# Table of density of states near the Fermi level, lattice parameter a and density for crystals of the NiAs type

The density of states near the Fermi level, lattice parameter a and density given here for 8 crystals of the NiAs type are results of rev-vdW-DF2 calculations carried out with Quantum ESPRESSO 7.5. Values of the mean atomic mass derive from the formula rather than from the calculations.

```
crystal	DOS within 0.2 eV of the Fermi level (states/eV per atom)	mean atomic mass (u)	a (Å)	density (g/cm³)
PbSe	0.0	143.1	4.2549	8.0
SnSe	0.2	98.8	4.1278	5.9
GeSe	0.1	75.8	3.9041	5.5
GeS	0.1	52.3	3.7376	4.3
NiSe	0.6	68.8	3.6814	7.5
FeS	1.0	44.0	3.3176	6.0
BS	0.2	21.4	3.0457	3.3
SiC	0.1	20.0	2.8687	3.9
```

The largest lattice parameter a in the table is found for PbSe (4.2549 Å), the smallest for SiC (2.8687 Å). Crystals with a larger lattice parameter a tend to have a higher mean atomic mass as well. GeS does not follow this tendency. Compared with NiSe, it has the larger lattice parameter a (3.7376 Å against 3.6814 Å), but the lower mean atomic mass (52.3 u against 68.8 u). A mean lattice parameter a of 3.9920 Å is found for the 4 crystals that contain selenium, compared with 3.2424 Å for the rest.